## Calculated formation energy, density, volume per atom and density of states near the Fermi level of crystals of space group P4mm

Below are 7 crystals of space group P4mm with their formation energy, density, volume per atom and density of states near the Fermi level, all calculated with PW91 using VASP 6.6.1.

```
crystal     formation energy (eV/atom)  density (g/cm³)  volume per atom (Å³)  DOS within 0.2 eV of the Fermi level (states/eV per atom)
KTiO3                            -2.33              2.9                15.482                                                      0.541
NaTiO3                           -2.27              2.9                13.638                                                      0.616
Al3Ni2Cu                         -0.43              5.7                12.780                                                      0.357
SrHfCu2Sb4                       -0.36              7.7                23.653                                                      0.379
Na2Re2AsP                        -0.16              7.6                19.006                                                      0.509
Hf2CdAg                          -0.12             11.5                20.879                                                      0.388
Zn4SnTe4Se                       -0.04              5.6                28.719                                                      0.337
```

Of these, Zn4SnTe4Se has the highest formation energy (-0.04 eV/atom) and KTiO3 the lowest formation energy (-2.33 eV/atom). Crystals with a larger volume per atom mostly have a higher formation energy. The tendency does not hold for KTiO3 against Al3Ni2Cu. With a volume per atom of 15.482 Å³ against 12.780 Å³, KTiO3 still has a formation energy of -2.33 eV/atom, which is lower than the -0.43 eV/atom of Al3Ni2Cu.